Computed basal-plane thermal expansion coefficient at 300 K, minimum optical phonon frequency, elastic constant C11 and Fermi velocity of crystals of space group I4/mmm

The table below lists the basal-plane thermal expansion coefficient at 300 K, minimum optical phonon frequency, elastic constant C11 and Fermi velocity of 6 crystals of space group I4/mmm. All values were calculated with PBEsol in VASP.

```
crystal,basal-plane thermal expansion coefficient at 300 K (×10⁻⁶/K),min. optical phonon at Γ (cm⁻¹),C11 (GPa),mean Fermi velocity (×10⁵ m/s)
YC2,13.1,340,196,9.449
VSi2,8.0,307,260,5.036
LaC2,13.4,289,143,7.453
MoGe2,7.9,192,327,4.000
TaAs2,10.7,165,269,9.021
TiGa3,14.0,113,209,5.500
```

Of the crystals listed, MoGe2 has the highest elastic constant C11, at 327 GPa, and LaC2 has the lowest elastic constant C11, at 143 GPa. Broadly, the basal-plane thermal expansion coefficient at 300 K moves against the elastic constant C11: a higher elastic constant C11 mostly goes with a smaller basal-plane thermal expansion coefficient at 300 K. One exception is TaAs2. Its elastic constant C11 is higher than that of VSi2 (269 GPa against 260 GPa), yet its basal-plane thermal expansion coefficient at 300 K is larger (10.7 ×10⁻⁶/K against 8.0 ×10⁻⁶/K).